Table of maximum atomic spin moments for crystals of 5 elements

For 10 crystals of 5 elements, I calculated the maximum atomic spin moments with LDA in SIESTA 5.4.2. The results are in the table below. Before these calculations, the structures were relaxed with r2SCAN. Unlike the other columns, the mean atomic mass is taken from the formula rather than from the calculations.

```
crystal        structure  max. spin moment of an atom (μB)  mean atomic mass (u)
HfIn2Cu2SnO8        Imm2                              0.11                    56
HfAl2Cu2SnO8        Imm2                              0.13                    43
HfGa2Cu2SnO8        Imm2                              0.14                    49
ZrHfCoNi3Si4          P2                              0.41                    62
ZnGa2In2CuO8          Pm                              0.58                    45
Co2Cu2AgAuSn2       Pmmm                              0.59                    98
BaSrZrVO6          F-43m                              0.84                    46
BaSrHfVO6          F-43m                              0.88                    55
MnFe2CoNi6Pd6       I4mm                              3.50                    76
Mn2Cu4SiGeS8          Pm                              4.27                    45
```

- I see no clear relation between the maximum atomic spin moment and the mean atomic mass in this table.
- For HfAl2Cu2SnO8 0.13 μB, HfGa2Cu2SnO8 0.14 μB, HfIn2Cu2SnO8 0.11 μB, in which one element is replaced by the next one down its group, the maximum atomic spin moment follows no consistent direction.
- The maximum atomic spin moment ranges from 0.11 μB for HfIn2Cu2SnO8 to 4.27 μB for Mn2Cu4SiGeS8.